Collected below are the effective hole mass, mean nearest-neighbour distance and lattice parameter c of 6 crystals of space group R3, obtained from LDA calculations carried out with ABINIT. Not all of these crystals need exist outside of calculation. Results of this kind leave open whether they can be made.

```
crystal	hole mass (mₑ)	mean nearest-neighbour distance (Å)	c (Å)
MgCdGe2O6	2.02	1.91	14.08
ScGaIn2O6	2.01	2.01	14.05
GaIn2BiO6	1.97	2.05	13.97
AlIn3O6	2.22	1.97	13.89
Mg2SiGeO6	2.13	1.83	13.47
Al3InO6	2.07	1.88	13.16
```

The table shows a general tendency for the effective hole mass to decrease with increasing mean nearest-neighbour distance, even if individual crystals depart from it. A comparison of AlIn3O6 with Al3InO6 runs the other way. With 1.97 Å against 1.88 Å, the mean nearest-neighbour distance of AlIn3O6 is larger, while its effective hole mass, 2.22 mₑ against 2.07 mₑ, is larger. Within this set, AlIn3O6 shows the largest effective hole mass and GaIn2BiO6 the smallest.